## Films that contain phosphorus, minimum direct gap, ionisation energy and electron affinity

For each of 7 films that contain phosphorus, the minimum direct gap, ionisation energy and electron affinity were calculated with revTPSS, using VASP, and are entered in the table. Structures were relaxed beforehand with PBEsol.

```
crystal          crystal structure    film  minimum direct gap (eV)  ionisation energy (eV)  electron affinity (eV)
Na4HgP2(11-20)                R-3m   5.0 Å                     1.20                    2.92                     1.9
In3Sb2P(010)                  Imm2  20.1 Å                     0.32                    4.57                     4.2
Cd2PI(11-20)                  P3m1  10.9 Å                     1.18                    4.96                     3.8
AsP(11-20)                     R3m   5.4 Å                     0.57                    4.98                     4.7
GaIn2As2P(010)                  Cm   4.2 Å                     1.76                    5.22                     3.5
In2AsP(11-20)                 P3m1   8.4 Å                     1.48                    5.25                     3.8
Ga5As2P3(11-20)                R3m   3.9 Å                     1.96                    5.42                     3.7
```

There is a general tendency here for a larger minimum direct gap to go with a higher ionisation energy. Na4HgP2(11-20) goes against this: its minimum direct gap is larger than that of AsP(11-20) (1.20 eV against 0.57 eV), yet its ionisation energy of 2.92 eV is lower than the 4.98 eV of AsP(11-20).